Band gaps for a set of crystals of space group Cm that contain oxygen

We calculated the band gaps of 11 crystals of space group Cm that contain oxygen with PBE in VASP and give the results in the table. Before these calculations, the structures had been relaxed with PBEsol. The mean atomic mass is not a calculated result. It follows directly from the formula.

\begin{tabular}{lrr}
\hline
crystal & band gap (eV) & mean atomic mass (u) \\
\hline
TiNb2VO8 & 0.000 & 34.4 \\
Co2WSnO7 & 0.230 & 48.4 \\
TaNb3O10 & 1.615 & 44.3 \\
NbVO5 & 1.701 & 32.0 \\
MgZnO2 & 1.975 & 30.4 \\
W3Ge2SnO15 & 1.985 & 50.3 \\
WGeO5 & 2.164 & 48.1 \\
AlGa3O6 & 2.705 & 33.2 \\
La2TaSbO8 & 3.176 & 59.0 \\
Y2AlGaO6 & 3.912 & 37.1 \\
NaLi7O4 & 4.399 & 11.3 \\
\hline
\end{tabular}

Of the crystals in the table, NaLi7O4 has the largest band gap, 4.399 eV, and TiNb2VO8 the smallest, 0.000 eV. There is no clear connection here between the band gap and the mean atomic mass.